The following table gives lattice parameter c, mean nearest-neighbour distance and minimum optical phonon frequency for 10 crystals of space group Cmmm that contain oxygen. The values were obtained from PW91 calculations performed with SIESTA 5.4.2.

| crystal | c (Å) | mean nearest-neighbour distance (Å) | min. optical phonon at Γ (cm⁻¹) |
|---|---|---|---|
| W2MoO9 | 3.8249 | 1.914 | -367 |
| ZrTiO4 | 3.1393 | 2.004 | -204 |
| TiNbO4 | 2.9858 | 2.000 | 116 |
| TiIrO4 | 3.0933 | 1.987 | -89 |
| ZrHfO4 | 3.2550 | 2.102 | 96 |
| RuWO4 | 2.8401 | 1.975 | 120 |
| IrWO4 | 3.0569 | 1.985 | 112 |
| NbRuO4 | 3.0572 | 2.016 | -145 |
| Re2MoO9 | 3.7846 | 1.885 | 21 |
| ZrGeO4 | 3.1107 | 1.979 | 105 |

Among the crystals listed, RuWO4 has the highest minimum optical phonon frequency (120 cm⁻¹) and W2MoO9 the lowest (-367 cm⁻¹). A larger lattice parameter c is, for the most part, accompanied by a lower minimum optical phonon frequency.

The tendency does not hold for ZrHfO4 and NbRuO4. Although ZrHfO4 has a larger lattice parameter c (3.2550 Å, against 3.0572 Å for NbRuO4), its minimum optical phonon frequency of 96 cm⁻¹ is higher than the -145 cm⁻¹ of NbRuO4. A further exception concerns Re2MoO9 and ZrTiO4. Re2MoO9 has the larger lattice parameter c (3.7846 Å against 3.1393 Å), yet its minimum optical phonon frequency (21 cm⁻¹) is higher than that of ZrTiO4 (-204 cm⁻¹). With lattice parameter c values of 3.0569 Å and 3.0572 Å, IrWO4 and NbRuO4 are close in this respect. Their minimum optical phonon frequency, however, is 112 cm⁻¹ and -145 cm⁻¹ respectively. In the table of phonon frequencies, a negative value denotes an imaginary frequency. Its presence indicates that the structure is not stable in this form.